**Mean nearest-neighbour distance, formation energy and density of crystals that contain cadmium**

Calculations with PET-MAD-S 1.6+D3(BJ) in UPET give the mean nearest-neighbour distance, formation energy and density of the 9 crystals that contain cadmium shown in the table.

```
crystal                    mean nearest-neighbour distance (Å)  formation energy (eV/atom)  density (g/cm³)
CdHg4Se5 (R3m)                                           2.661                       -0.35              7.5
CdHg4TeSe4 (Imm2)                                        2.682                       -0.31              7.5
Mg2CdHg3Te6 (C2)                                         2.798                       -0.54              6.2
CdPbSe2 (P3m1)                                           2.716                       -0.56              6.0
ZnCd3Te4 (P-43m)                                         2.710                       -0.54              5.8
Cd4Te3Se (P6_3mc)                                        2.717                       -0.58              5.7
CsCdF3 (cubic perovskite)                                2.413                       -2.77              5.7
ZnCdAsI (R3m)                                            2.517                       -0.37              5.2
MgCdTe2 (I-42d)                                          2.786                       -0.81              4.8
```

Crystals with a higher density tend to have a higher formation energy as well. Compare CdPbSe2 and ZnCdAsI: the density is 6.0 g/cm³ for CdPbSe2 and 5.2 g/cm³ for ZnCdAsI, so CdPbSe2 has the higher density. Its formation energy, however, is lower: -0.56 eV/atom against -0.37 eV/atom. Although the density of ZnCd3Te4 (5.8 g/cm³) nearly equals that of CsCdF3 (5.7 g/cm³), the formation energy differs clearly, -0.54 eV/atom for ZnCd3Te4 and -2.77 eV/atom for CsCdF3. Averaged over the 3 crystals that contain mercury, the density is 7.1 g/cm³, compared with 5.5 g/cm³ for the remaining crystals.